**Computed distance to the site's neighbours and change in volume per atom for a set of point defects in crystals that contain gallium**

This memo collects calculated distance to the site's neighbours and change in volume per atom for 12 point defects in crystals that contain gallium. The calculations were run with MACE-MPA-0 in MACE.

| crystal | crystal structure | defect | mean distance to neighbours (Å) | change in volume (%) |
|---|---|---|---|---|
| Ti2AlGa | Pmmm | 25% Cd | 2.879 | 1.968 |
| AlGa3O6 | Cm | 16.7% Zn | 2.107 | 1.819 |
| GaCuS2 | I-42d | 10% Hg | 2.549 | 1.540 |
| MnGa | P4/mmm | 6.25% Mo, +1.5% biaxial strain in the (001) plane | 2.724 | 1.123 |
| Al2GaInN4 | Pm | 12.5% C | 1.990 | 1.061 |
| GaInP2 | P-4m2 | Pb-doped, cell of 32 atoms | 2.698 | 1.011 |
| Y2ScGaN4 | R-3m | 25% Ca | 2.489 | 0.596 |
| AlGa5N6 | P31m | 5.56% C | 1.950 | 0.545 |
| GaNi | CsCl type | Li-doped, cell of 32 atoms | 2.563 | 0.489 |
| GaInAsP | Cm | 12.5% Hf | 2.575 | -0.309 |
| AlGaIn2As4 | R3m | 25% Ge | 2.573 | -1.269 |
| Ga2CdS4 | I-4 | Si-doped, cell of 35 atoms | 2.159 | -1.523 |

Of the crystals in the table, Ti2AlGa with 25% Cd has the largest distance to the site's neighbours, at 2.879 Å, and AlGa5N6 with 5.56% C has the smallest, at 1.950 Å. In this table, the distance to the site's neighbours and the change in volume per atom show no clear relation to each other. Although GaCuS2 with 10% Hg and AlGaIn2As4 with 25% Ge share almost the same distance to the site's neighbours (2.549 Å against 2.573 Å), the change in volume per atom of GaCuS2 with 10% Hg is 1.540 % and that of AlGaIn2As4 with 25% Ge is -1.269 %. The mean distance to the site's neighbours is 2.143 Å for the 3 crystals that contain nitrogen, and 2.536 Å for all the others.